# Band gap, ionisation energy and electron affinity of films that contain antimony

The band gap, ionisation energy and electron affinity of 9 films that contain antimony were calculated with PBE+D3(BJ). The program was SIESTA 5.4.2. The results are in the table. The structures used here come from an earlier relaxation with PBE.

```
crystal	crystal structure	film	band gap (eV)	ionisation energy (eV)	electron affinity (eV)
Ga4InSb5(11-20)	R3m	8.9 Å	0.65	4.4	3.795
Al2Ga3Sb5(100)	I-4m2	8.8 Å	0.69	4.5	3.850
AlGa2Sb2As(010)	Imm2	8.6 Å	0.82	4.6	3.738
GaAlSb2(010)	Pmc2_1	7.6 Å	0.81	4.6	3.810
GaIn2Sb2As(010)	Cm	4.5 Å	1.28	4.8	3.553
Sb4Te5Se(010)	Cm	8.5 Å	0.91	4.8	3.927
Ga5Sb2As3(010)	Cm	4.2 Å	1.35	5.0	3.607
Al4SbAsP2(010)	Cm	10.1 Å	0.69	5.1	4.363
In4SbAs3(11-20)	P3m1	4.4 Å	1.76	5.1	3.350
```

Crystals with a larger electron affinity mostly have a smaller band gap. Not every pair follows the trend. Take Sb4Te5Se(010) and Ga4InSb5(11-20), with an electron affinity of 3.927 eV and 3.795 eV. The band gap values are 0.91 eV and 0.65 eV. So the band gap of Sb4Te5Se(010) is larger, against the trend.

The electron affinity ranges from 3.350 eV for In4SbAs3(11-20) to 4.363 eV for Al4SbAsP2(010). 3 crystals in the table contain indium. Their mean electron affinity is 3.566 eV. The other crystals have a mean electron affinity of 3.883 eV.